### Calculated values of density, Young's modulus and elastic constant C13 for crystals that contain aluminium

This brief records the density, Young's modulus and elastic constant C13 calculated for 10 crystals that contain aluminium. All values came from PET-OMat-S calculations run in UPET.

\begin{tabular}{lrrrr}
\hline
crystal & structure & density (g/cm³) & Young's modulus (GPa) & C13 (GPa) \\
\hline
YMnAl & P4/nmm & 4.62 & 77 & 48.44 \\
Ti4AlPbC2 & P-6m2 & 6.25 & 221 & 57.59 \\
AlB2PN2 & P3m1 & 3.10 & 177 & 63.77 \\
Ti5Al10Co & P4mm & 3.81 & 177 & 72.78 \\
CrAl2FeGe2 & P-4m2 & 5.67 & 150 & 75.56 \\
Al3NiPt & P3m1 & 7.36 & 193 & 80.74 \\
HfTaAl3C4 & P-6m2 & 7.80 & 342 & 103.39 \\
Ti3Ta3Al2 & R32 & 8.97 & 121 & 117.02 \\
Al3CoPt4 & P3m1 & 13.03 & 142 & 138.12 \\
TiAlPt2 & P4/mmm & 12.82 & 166 & 168.30 \\
\hline
\end{tabular}

Crystals with a higher elastic constant C13 mostly had a higher density as well. An exception appeared between AlB2PN2 and YMnAl. The elastic constant C13 was 63.77 GPa for AlB2PN2 and 48.44 GPa for YMnAl, but the density was 3.10 g/cm³ and 4.62 g/cm³, so the density of AlB2PN2 was lower. The comparison of Ti5Al10Co with Ti4AlPbC2 also went against the tendency: with the higher elastic constant C13 of the two (72.78 GPa against 57.59 GPa), Ti5Al10Co still had the lower density (3.81 g/cm³ against 6.25 g/cm³). The mean density was 11.07 g/cm³ for the 3 crystals that contain platinum and 5.75 g/cm³ for all other entries.